We calculated the formation energy, band gap and mean nearest-neighbour distance of 11 crystals that contain carbon with rVV10, using the unnamed code. The values are collected below. Only the mean atomic mass is not a calculated value. It is derived from the formula.

| crystal | structure | formation energy (eV/atom) | band gap (eV) | mean nearest-neighbour distance (Å) | mean atomic mass (u) |
|---|---|---|---|---|---|
| H5C4SNO4 | P-1 | −0.5302 | 3.456 | 1.2168 | 11 |
| H8C9S | P2_1/c | −0.1116 | 2.563 | 1.1990 | 8 |
| PH5C4SO4 | P-1 | −0.4520 | 2.566 | 1.2669 | 12 |
| CS2 | R-3c | 0.1350 | 2.612 | 1.5640 | 25 |
| H3C4S2NO | P-1 | −0.2231 | 1.029 | 1.3052 | 13 |
| H3Se2C4NO | P-1 | −0.0990 | 0.510 | 1.3339 | 22 |
| AsH5C4SO4 | P-1 | −0.4302 | 2.580 | 1.2821 | 15 |
| CO2 | R-3c | −1.4379 | 6.291 | 1.1720 | 15 |
| H8SeC9 | P2_1/c | −0.0690 | 2.385 | 1.2077 | 11 |
| Te2C | R-3c | 1.0880 | 0.754 | 1.9304 | 89 |
| Si3Ge2Sn3C4 | P3m1 | 0.4735 | 0.000 | 2.0949 | 53 |

The formation energy mostly runs against the band gap. A crystal whose band gap is larger usually has a lower formation energy. CS2 goes against this tendency. Its band gap is larger than that of H3C4S2NO (2.612 eV against 1.029 eV), yet its formation energy is higher (0.1350 eV/atom against −0.2231 eV/atom). Across the table the band gap ranges from 0.000 eV for Si3Ge2Sn3C4 to 6.291 eV for CO2.